## Crystals of space group P6/mmm: calculated density, density of states near the Fermi level and mean nearest-neighbour distance

The density, density of states near the Fermi level and mean nearest-neighbour distance shown here for 13 crystals of space group P6/mmm were not measured but calculated, with PBEsol as implemented in Quantum ESPRESSO 7.5. Values of the mean atomic mass were taken from the chemical formula and did not come from the calculations.

```
crystal,density (g/cm³),DOS within 0.2 eV of the Fermi level (states/eV per atom),mean atomic mass (u),mean nearest-neighbour distance (Å)
PtSn,12.660,0.8,156.90,2.7775
YB2,5.171,0.3,36.84,2.1564
LaAl3Pd2,6.579,0.5,72.12,2.7227
LaRu3As2,9.555,0.7,98.66,2.6048
BaPd5,9.847,0.9,111.57,2.7645
WB2,13.102,0.5,68.49,1.9597
CdN2,4.581,0.2,46.81,1.6674
LaGe2,6.768,0.7,94.72,2.7867
LaGa2,6.686,0.6,92.79,2.7431
SrPt5,16.123,0.6,177.17,2.7457
NaHg2,10.052,0.3,141.39,3.0015
CaPt6B2,14.168,0.3,136.91,2.2284
ScNi3B2,6.594,0.6,40.44,2.1854
```

Among these crystals, CdN2 had the smallest mean nearest-neighbour distance (1.6674 Å) and NaHg2 the largest (3.0015 Å). The mean atomic mass and the mean nearest-neighbour distance tended to rise together: where the mean atomic mass was higher, the mean nearest-neighbour distance was usually larger as well. This did not hold for SrPt5 and LaGe2. The mean atomic mass of SrPt5, 177.17 u, exceeded that of LaGe2, 94.72 u, but the mean nearest-neighbour distance of SrPt5 was smaller, at 2.7457 Å against 2.7867 Å.